Computed mean nearest-neighbour distance and formation energy for crystals of three elements

The following table gives calculated values for 9 crystals of three elements. The mean nearest-neighbour distance and formation energy were computed with optB88-vdW, and all runs were performed with SIESTA.

```
crystal,mean nearest-neighbour distance (Å),formation energy (eV/atom)
KNbO3 (cubic perovskite),2.179,-2.8809
MgZn5O6 (P31m),1.989,-2.0398
Ta2SeO3 (P3m1),2.188,-2.0084
Nb6C2N (P312),2.183,-0.7822
Al2TeSe (Cm),2.559,-0.6711
La3In4Ge (I4/mcm),3.072,-0.6134
ScVSi2 (Pmn2_1),2.504,-0.5500
TiZnNi2 (Pmmm),2.537,-0.4237
Ga4AsP3 (Amm2),2.412,-0.3926
```

- Of the crystals in the table, Ga4AsP3 has the highest formation energy, at −0.3926 eV/atom, and KNbO3 the lowest, at −2.8809 eV/atom.
- On the whole, mean nearest-neighbour distance and formation energy move in the same direction across the table, although individual crystals depart from this.
- One departure from the trend concerns Al2TeSe and Ga4AsP3. With a mean nearest-neighbour distance of 2.559 Å, Al2TeSe lies above Ga4AsP3 at 2.412 Å, but its formation energy, −0.6711 eV/atom, is lower than that of Ga4AsP3, −0.3926 eV/atom.
- An almost identical mean nearest-neighbour distance, 2.179 Å for KNbO3 and 2.183 Å for Nb6C2N, does not lead to a similar formation energy. The values are −2.8809 eV/atom and −0.7822 eV/atom.